Table of minimum optical phonon frequency and volume per atom for crystals of space group R3m

For 13 crystals of space group R3m, the minimum optical phonon frequency and volume per atom were calculated with r2SCAN, using the unnamed plane-wave code, and the results are collected in the following table.

| crystal | min. optical phonon at Γ (cm⁻¹) | volume per atom (Å³) |
|---|---|---|
| LiHO | 366 | 7.60 |
| YSc2GaN4 | 88 | 11.66 |
| Sc3GaInN5 | 85 | 11.22 |
| Lu2O3 | 78 | 14.17 |
| Si2GeSn | 76 | 24.15 |
| ZnO | 58 | 11.81 |
| AgCSN | 51 | 22.71 |
| ZnSe | 38 | 22.75 |
| Si3Ge4Pb | 36 | 23.61 |
| CrAgS2 | 31 | 18.32 |
| GaIn6As7 | 26 | 27.69 |
| Cd5Te2S3 | 21 | 29.08 |
| Tl3AsSe3 | 19 | 30.14 |

- A tendency can be seen in the table: a larger volume per atom mostly comes with a lower minimum optical phonon frequency.
- Compare Si2GeSn with CrAgS2. The volume per atom is larger for Si2GeSn (24.15 Å³, against 18.32 Å³), while the minimum optical phonon frequency of Si2GeSn is higher (76 cm⁻¹, against 31 cm⁻¹).
- The 3 crystals that contain oxygen have a mean minimum optical phonon frequency of 167 cm⁻¹, while the others have one of 47 cm⁻¹.